Crystals that contain arsenic and their estimated Vickers hardness and transverse speed of sound

Each row of the table is one of 12 crystals that contain arsenic. The columns give the estimated Vickers hardness and transverse speed of sound. These are results of PET-MAD-S 1.6 calculations in UPET 0.3.1.

```
crystal         structure  estimated Vickers hardness (GPa)  transverse speed of sound (km/s)
Al6SbAs2P3             Pm                                 6                             3.549
Ga7AsP6               R3m                                 7                             3.339
Al4SbAs2P            P3m1                                 6                             3.212
Al3In2As3P2          Imm2                                 5                             2.931
Al2SbAs             P-4m2                                 5                             2.893
Al4In2As5P             Pm                                 5                             2.863
Ga3As2N              P3m1                                 6                             2.733
Ga6SbAs5             P31m                                 6                             2.712
In4AsP2N            P-42m                                 4                             2.327
Al2GaIn5Sb2As6         Pm                                 4                             2.305
AlIn4Sb2As3            Cm                                 4                             2.180
In7Sb6As              R3m                                 3                             1.954
```

Al6SbAs2P3 has the highest transverse speed of sound, with 3.549 km/s. In7Sb6As has the lowest, with 1.954 km/s. The transverse speed of sound and the estimated Vickers hardness tend to rise together. There may be exceptions. The tendency does not hold for Al3In2As3P2 and Ga6SbAs5. The transverse speed of sound of Al3In2As3P2 is 2.931 km/s, that of Ga6SbAs5 is 2.712 km/s. The estimated Vickers hardness of Al3In2As3P2 is 5 GPa, that of Ga6SbAs5 is 6 GPa, so it is lower for Al3In2As3P2. Compare Al2SbAs with Ga3As2N. The transverse speed of sound is 2.893 km/s for Al2SbAs and 2.733 km/s for Ga3As2N. Al2SbAs thus has the higher transverse speed of sound. Its estimated Vickers hardness is nevertheless lower, with 5 GPa versus 6 GPa. This is another exception. Averaged over the 6 crystals that contain indium, the transverse speed of sound is 2.427 km/s. Averaged over the others, it is 3.073 km/s.